The following table gathers calculated refractive index, Young's modulus, Poisson's ratio and volume per atom for 16 crystals of space group Pm-3m. The calculations were performed in VASP at the PBEsol level.

| crystal | long-wavelength refractive index | Young's modulus (GPa) | Poisson's ratio | volume per atom (Å³) |
|---|---|---|---|---|
| CsK3I4 | 1.707 | 14 | 0.295 | 47.2 |
| K3LiI4 | 1.777 | 17 | 0.286 | 39.7 |
| Rb4ICl3 | 1.580 | 18 | 0.284 | 39.2 |
| CsRb3Cl4 | 1.556 | 20 | 0.290 | 36.8 |
| Cs4ClF3 | 1.547 | 23 | 0.306 | 31.3 |
| CsNa3Cl4 | 1.587 | 25 | 0.288 | 29.4 |
| Na4IF3 | 1.507 | 39 | 0.258 | 19.8 |
| Na8SeO3 | 1.915 | 53 | 0.271 | 16.9 |
| Sr3PbTe4 | 3.034 | 53 | 0.262 | 35.6 |
| Ba4TeSe3 | 2.391 | 54 | 0.262 | 36.9 |
| Na8SO3 | 1.859 | 60 | 0.255 | 16.3 |
| Li8TeS3 | 2.073 | 67 | 0.197 | 16.8 |
| CaPb3F8 | 1.778 | 74 | 0.344 | 16.1 |
| Ba4SeO3 | 2.205 | 82 | 0.267 | 25.2 |
| Li8SeO3 | 1.876 | 89 | 0.258 | 10.3 |
| Ca4SO3 | 2.098 | 153 | 0.214 | 16.2 |

Of the crystals in the table, CsK3I4 has the largest volume per atom, at 47.2 Å³, and Li8SeO3 the smallest, at 10.3 Å³. Taken as a whole, the table shows the volume per atom decreasing as the Young's modulus increases, albeit not in every case. Compare Ba4TeSe3 with CsNa3Cl4: the Young's modulus is higher for Ba4TeSe3 (54 GPa, against 25 GPa), whereas the volume per atom is larger (36.9 Å³, against 29.4 Å³). Averaged over the 5 crystals that contain oxygen, the volume per atom is 17.0 Å³, compared with 31.7 Å³ for the others.